## Computed longitudinal speed of sound, Young's modulus and Poisson's ratio of selected crystals of space group Pnnm

For 9 crystals of space group Pnnm, the longitudinal speed of sound, Young's modulus and Poisson's ratio were calculated with PET-OMAD-S, using UPET 0.3.1, and are listed in the table.

```
crystal  longitudinal speed of sound (km/s)  Young's modulus (GPa)  Poisson's ratio
OsS2                                   5.93                    285             0.22
CaBr2                                  3.12                     26             0.29
OsAs2                                  5.22                    263             0.23
RuSb2                                  4.83                    179             0.24
CaI2                                   2.57                     19             0.32
W2C                                    5.49                    369             0.31
CdCl2                                  3.60                     37             0.32
MgCl2                                  4.91                     50             0.24
FeS2                                   8.06                    302             0.19
```

At 8.06 km/s, the longitudinal speed of sound of FeS2 is the highest in the set. At the other end is CaI2, with 2.57 km/s. On the whole, the Young's modulus and the longitudinal speed of sound rise together: a higher Young's modulus mostly goes with a higher longitudinal speed of sound. Compare RuSb2 with MgCl2: the Young's modulus is 179 GPa for RuSb2 and 50 GPa for MgCl2, so RuSb2 has the higher Young's modulus. Its longitudinal speed of sound, however, is lower, 4.83 km/s against 4.91 km/s.